For 10 crystals that contain nitrogen, elastic constant C11 and Young's modulus were calculated with MACE-MPA-0 in MACE. The table sums up what came out.

| crystal | C11 (GPa) | Young's modulus (GPa) |
|---|---|---|
| TaW2N3 (P-62c) | 688.2 | 437.9 |
| TaMoN2 (P6_3/mmc) | 662.1 | 448.1 |
| TaCrMo2N4 (P-6m2) | 587.3 | 415.3 |
| ZrHfTiN3 (P3m1) | 438.2 | 347.2 |
| ScAlIn2N4 (R3m) | 346.8 | 261.8 |
| GaCo6PdN2 (P4/mmm) | 327.2 | 199.0 |
| ScTi4AlN2 (P-6m2) | 266.6 | 158.8 |
| CdGeN2 (R3m) | 152.2 | 104.2 |
| YGaN2 (P3m1) | 136.8 | 94.3 |
| Cs2Mg3SeN2 (P6/mmm) | 52.0 | 12.0 |

Sorting by elastic constant C11 mostly sorts by Young's modulus as well: crystals with a higher elastic constant C11 generally show a higher Young's modulus. TaW2N3 and TaMoN2 are a case where it does not hold. TaW2N3 has 688.2 GPa for elastic constant C11 and TaMoN2 has 662.1 GPa, yet the Young's modulus of TaW2N3 is lower, at 437.9 GPa against 448.1 GPa.